Here we have 6 crystals that contain tellurium. Their transverse speed of sound and Young's modulus were computed with PBE+D3, using SIESTA 5.4.2. The mean atomic mass simply comes from the formula and is not an output of the calculations.

```
crystal             transverse speed of sound (km/s)  mean atomic mass (u)  Young's modulus (GPa)
CdTe (zinc blende)                               1.3                 120.0                   27.4
Li2Ag2TeSe (P4mm)                                1.5                  72.7                   34.3
ZnCu2GeTe4 (I-42m)                               1.9                  96.9                   58.9
Na2Ag2TeSe (P4mm)                                1.7                  78.0                   43.9
ZnTe (zinc blende)                               1.8                  96.5                   46.0
K2Ag2TeSe (P4mm)                                 1.5                  83.4                   28.5
```

- Looking at the transverse speed of sound, ZnCu2GeTe4 sits at the top with 1.9 km/s, while CdTe is at the bottom with 1.3 km/s.
- There is a clear tendency in the table for a higher transverse speed of sound to come with a higher Young's modulus.
- Look at Li2Ag2TeSe 1.5 km/s, Na2Ag2TeSe 1.7 km/s, K2Ag2TeSe 1.5 km/s: a single element moves down its group, yet the transverse speed of sound follows no steady trend.

A word of caution: some of these crystals exist only on paper. Calculations of this kind don't show whether all of them can be made.